**Crystals of space group C2: computed volume per atom, band gap and maximum atomic spin moment**

We calculate the volume per atom, band gap and maximum atomic spin moment of 8 crystals of space group C2 with PBEsol, using VASP, and collect the results in the table below.

```
crystal        volume per atom (Å³)  band gap (eV)  max. spin moment of an atom (μB)
HfV2O6                        20.18            0.0                             0.925
RbLiMn3O6                     12.20            0.0                             3.549
Ta2FeCuO7                     12.81            0.0                             3.833
CoNiCu                        10.69            0.0                             1.631
V2MnCuTe7                     27.11            0.0                             3.330
V2MnCuS7                      19.40            0.0                             3.112
Tl2Fe2Ni2TeS3                 18.86            0.0                             1.658
MgCrSi                        15.46            0.0                             0.514
```

The largest value of the volume per atom belongs to V2MnCuTe7 (27.11 Å³) and the smallest to CoNiCu (10.69 Å³). For these crystals, knowing the maximum atomic spin moment tells us little about the volume per atom. Close values of the maximum atomic spin moment (1.631 μB for CoNiCu, 1.658 μB for Tl2Fe2Ni2TeS3) do not bring close values of the volume per atom, which are 10.69 Å³ and 18.86 Å³. The 3 crystals that contain vanadium have a mean volume per atom of 22.23 Å³, and the others have one of 14.00 Å³. The method PBEsol tends to yield band gaps smaller than those found in measurements. Calculations of this kind leave open whether each crystal can actually be made, and some of the crystals exist only on paper.